### Band gaps of crystals that contain zinc, calculated values

Using SIESTA at the vdW-DF-cx level, I obtained the band gaps of 8 crystals that contain zinc, as listed below. The structures used here had already been relaxed with PBEsol. The mean atomic mass is not a result of my calculations. It follows directly from the formula.

```
crystal,structure,band gap (eV),mean atomic mass (u)
ZnCd3Se4,Cmmm,0.0,89.8
Zn4CdSe5,R3m,1.0,76.9
ZnAlCu12Bi2,P-6m2,0.0,79.6
Mg2Zn3CdO6,Cm,1.3,37.8
Zn5TeS4,I-4m2,1.3,58.3
ZnCl2,Pna2_1,4.5,45.4
ScZnAlO4,R3m,3.4,28.8
ZnSnPbS3,P3m1,0.0,81.2
```

In most cases, the crystal with the larger band gap has the lower mean atomic mass. The tendency does not hold for ZnCl2 and Mg2Zn3CdO6: although the band gap of ZnCl2 (4.5 eV) is larger than that of Mg2Zn3CdO6 (1.3 eV), the mean atomic mass of ZnCl2 (45.4 u) is higher than that of Mg2Zn3CdO6 (37.8 u).